# Point defects in crystals that contain tin: maximum gap near the Fermi level and outward shift of the neighbours

The following table contains calculated maximum gap near the Fermi level and outward shift of the neighbours for 7 point defects in crystals that contain tin. The calculations used PBEsol as implemented in GPAW 26.7.0.

```json
[
  {"crystal": "K4SnTe4", "crystal structure": "P-43m", "defect": "Sn vacancy, cell of 35 atoms", "max. gap near the Fermi level (eV)": 0.85, "mean outward shift of neighbours (Å)": 0.522},
  {"crystal": "Hf2SnS6", "crystal structure": "–", "defect": "Hf vacancy, sheet, cell of 26 atoms", "max. gap near the Fermi level (eV)": 1.17, "mean outward shift of neighbours (Å)": 0.332},
  {"crystal": "Si4SnC5", "crystal structure": "Cm", "defect": "Si vacancy (site 3 of 4), cell of 29 atoms", "max. gap near the Fermi level (eV)": 0.53, "mean outward shift of neighbours (Å)": 0.223},
  {"crystal": "SnSe2", "crystal structure": "–", "defect": "Sn-on-Se antisite, sheet, cell of 36 atoms", "max. gap near the Fermi level (eV)": 0.29, "mean outward shift of neighbours (Å)": 0.173},
  {"crystal": "Si2Ge3SnN8", "crystal structure": "C2", "defect": "Ge-on-Si antisite, cell of 28 atoms", "max. gap near the Fermi level (eV)": 1.80, "mean outward shift of neighbours (Å)": 0.096},
  {"crystal": "La2Sn2O7", "crystal structure": "Fd-3m", "defect": "O vacancy (next to 4 La), cell of 43 atoms", "max. gap near the Fermi level (eV)": 2.65, "mean outward shift of neighbours (Å)": 0.003},
  {"crystal": "Nb4Co4Sn3Pb", "crystal structure": "P-43m", "defect": "Co vacancy, cell of 23 atoms", "max. gap near the Fermi level (eV)": 0.66, "mean outward shift of neighbours (Å)": -0.044}
]
```

The largest and smallest values of the maximum gap near the Fermi level are those of the O vacancy in La2Sn2O7 (2.65 eV) and the Sn-on-Se antisite in SnSe2 (0.29 eV). The maximum gap near the Fermi level does not vary in any consistent way with the outward shift of the neighbours among these crystals.